**Computed maximum atomic spin moment and density of states near the Fermi level for films that contain copper**

This table covers 11 films that contain copper. It shows the maximum atomic spin moment and density of states near the Fermi level of each. The values were computed with PBEsol, using GPAW 26.7.0.

```
crystal            crystal structure                     film  max. spin moment of an atom (μB)  DOS within 0.2 eV of the Fermi level (states/eV per atom)
MnInCu4(10-10)                P6_3mc                   12.7 Å                              3.83                                                      0.400
MnAlCdCu(110)                   P4mm                    6.0 Å                              3.27                                                      0.736
Mn2Cu3(100)                     C2/m                    7.3 Å                              3.68                                                      0.823
CoCu2(111)                  fluorite                    9.4 Å                              1.57                                                      1.617
CoCu3Ag(010)                    Imm2                    3.6 Å                              1.76                                                      0.978
Al2CoNiCu2(10-10)                  –   7 Å, Co at the surface                              1.02                                                      0.833
FeCo2Cu(001)                       –   8 Å, Cu at the surface                              2.50                                                      0.790
Ni2Cu2Rh(001)                      –  12 Å, Rh at the surface                              0.56                                                      1.216
TiCoCu(001)                        –   9 Å, Co at the surface                              0.72                                                      0.982
CoCu(100)                     P4/nmm                    5.4 Å                              1.78                                                      0.984
CoNiCu(010)                     Imm2                    8.8 Å                              1.84                                                      1.182
```

MnInCu4(10-10) has the largest maximum atomic spin moment in the table, at 3.83 μB. Ni2Cu2Rh(001) has the smallest, at 0.56 μB. The density of states near the Fermi level mostly falls as the maximum atomic spin moment grows. A few crystals may break this pattern. Compare CoNiCu(010) with Al2CoNiCu2(10-10). The maximum atomic spin moment is larger for CoNiCu(010), at 1.84 μB against 1.02 μB. The density of states near the Fermi level of CoNiCu(010), 1.182 states/eV per atom, is nevertheless higher than that of Al2CoNiCu2(10-10), 0.833 states/eV per atom.